For 18 phosphorus-doped crystals, the distance to the site's neighbours and change in volume per atom below were computed with PET-OMAD-S using UPET.

| crystal | crystal structure | defect | mean distance to neighbours (Å) | change in volume (%) |
|---|---|---|---|---|
| Si3Ge2C | P3m1 | P-doped, cell of 24 atoms | 2.2783 | -1.19 |
| Al5GaAs6 | Pmm2 | P-doped, cell of 24 atoms | 2.3858 | -0.99 |
| PbSe2 | I4/mcm | P-doped, cell of 24 atoms | 2.2860 | -0.86 |
| BaFe2As2 | I4/mmm | P-doped, cell of 25 atoms | 2.1745 | -0.77 |
| GaIn2As3 | P3m1 | P-doped, cell of 36 atoms | 2.5399 | -0.64 |
| Si | P6_3/mmc | P-doped, −1.5% biaxial strain in the (0001) plane, cell of 36 atoms | 2.3198 | -0.33 |
| CsMo3Se3 | P6_3/m | P-doped, cell of 28 atoms | 2.5022 | -0.01 |
| RuSi | P2_13 | P-doped, cell of 32 atoms | 2.7106 | 0.26 |
| TiS | NiAs type | P-doped, cell of 36 atoms | 2.4602 | 0.27 |
| Hf6C5 | C2/m | P-doped, cell of 33 atoms | 2.4416 | 2.26 |
| WN | WC type | P-doped, cell of 36 atoms | 2.3307 | 2.59 |
| Re2C | P6_3/mmc | P-doped, cell of 24 atoms | 2.2677 | 2.88 |
| Sc2C | CdI2 type | P-doped, cell of 27 atoms | 2.4810 | 2.96 |
| TaNbN2 | Pmm2 | P-doped, cell of 32 atoms | 2.3496 | 3.21 |
| Ni2B | I4/mcm | P-doped, cell of 24 atoms | 2.2129 | 3.29 |
| InAlN2 | Cm | P-doped, cell of 32 atoms | 2.3189 | 3.77 |
| C | I4/mmm | P-doped, cell of 32 atoms | 1.7185 | 4.02 |
| Si2GeC | P6_3mc | P-doped, cell of 32 atoms | 2.3118 | 4.41 |

Here distance to the site's neighbours and change in volume per atom vary without a clear connection. With distance to the site's neighbours 2.2783 Å for P-doped Si3Ge2C and 2.2677 Å for P-doped Re2C, the two are close, yet their changes in volume per atom differ clearly: -1.19 % against 2.88 %. The 3 crystals that contain arsenic average -0.80 % in change in volume per atom, the others 1.84 %. The change in volume per atom ranges from -1.19 % for P-doped Si3Ge2C to 4.41 % for P-doped Si2GeC.